For this exercise we calculated the densities of states near the Fermi level of 15 crystals that contain copper with revPBE, using FLEUR, and collected the results in the table. The structures used here were not relaxed with the same method: they had been relaxed with PBE beforehand. No calculation is behind the mean atomic mass. The formula of each crystal determines it.

```
crystal     structure  DOS within 0.2 eV of the Fermi level (states/eV per atom)  mean atomic mass (u)
Co4Cu3Ag       I4/mmm                                                      0.946                  66.8
Ce4Cu2AuPd       Pmmm                                                      2.285                 123.9
CaCuS2         P4/mmm                                                      0.272                  41.9
ZnNiCu2        P4/mmm                                                      0.289                  62.8
Al3NiCu          P3m1                                                      0.203                  40.6
In3CoCu          P3m1                                                      0.411                  93.4
Ni2CuSn          Cmcm                                                      0.556                  74.9
CuRe           P4/mmm                                                      0.616                 124.9
CaCuO2         P4/mmm                                                      0.181                  33.9
Cu6GeSn          Pmm2                                                      0.273                  71.6
AlCu           P4/mmm                                                      0.347                  45.3
CuAg2Sn          Pmm2                                                      0.276                  99.5
InCuO2           P4mm                                                      0.372                  52.6
Cu2Rh          I4/mmm                                                      1.070                  76.7
TaCo2Cu        P4/mmm                                                      0.622                  90.6
```

The density of states near the Fermi level ranges from 0.181 states/eV per atom for CaCuO2 to 2.285 states/eV per atom for Ce4Cu2AuPd. Compare the mean atomic mass with the density of states near the Fermi level: where one is higher, the other is usually higher too. The tendency does not hold for CuAg2Sn and Co4Cu3Ag. The mean atomic mass of CuAg2Sn is higher, 99.5 u against 66.8 u, but its density of states near the Fermi level, 0.276 states/eV per atom, is lower than that of Co4Cu3Ag, 0.946 states/eV per atom. With a mean atomic mass of 123.9 u and 124.9 u, Ce4Cu2AuPd and CuRe are almost alike in this respect. Their density of states near the Fermi level is not: 2.285 states/eV per atom against 0.616 states/eV per atom.